This page collects calculated gap between filled and empty levels, change in volume per atom and distance to the site's neighbours for 8 point defects in crystals that contain phosphorus. The calculations were carried out in the unnamed plane-wave code at the PBEsol level.

| crystal | crystal structure | defect | gap between filled and empty levels (eV) | change in volume (%) | mean distance to neighbours (Å) |
|---|---|---|---|---|---|
| Ga3B4P7 | I-4m2 | 25% Al | 0.17 | 8.64 | 2.3025 |
| ZnSnP2 | I-42d | Mg-doped, cell of 40 atoms | 0.00 | -0.45 | 2.5107 |
| MgGeP2 | I-42d | 25% Pb | 0.99 | 4.65 | 2.5796 |
| Al5GaAs2P4 | P3m1 | In-doped, cell of 48 atoms | 0.91 | 0.94 | 2.5367 |
| AuPO4 | C2/c | 6.25% Se | 1.04 | 7.64 | 2.1908 |
| GaP | zinc blende | 12.5% Na | 0.99 | 0.65 | 2.7688 |
| Nb3AsP2 | C2 | Ge-doped, cell of 36 atoms | 0.00 | 0.59 | 2.5897 |
| AlGa2In3As3P3 | Cm | Ge-doped, cell of 48 atoms | 0.00 | 0.63 | 2.4979 |

When the crystals are compared by gap between filled and empty levels, those with the larger values are mostly found to have a larger change in volume per atom too. This does not hold for every pair. GaP with 12.5% Na has a larger gap between filled and empty levels than Ga3B4P7 with 25% Al (0.99 eV against 0.17 eV), but a smaller change in volume per atom (0.65 % against 8.64 %).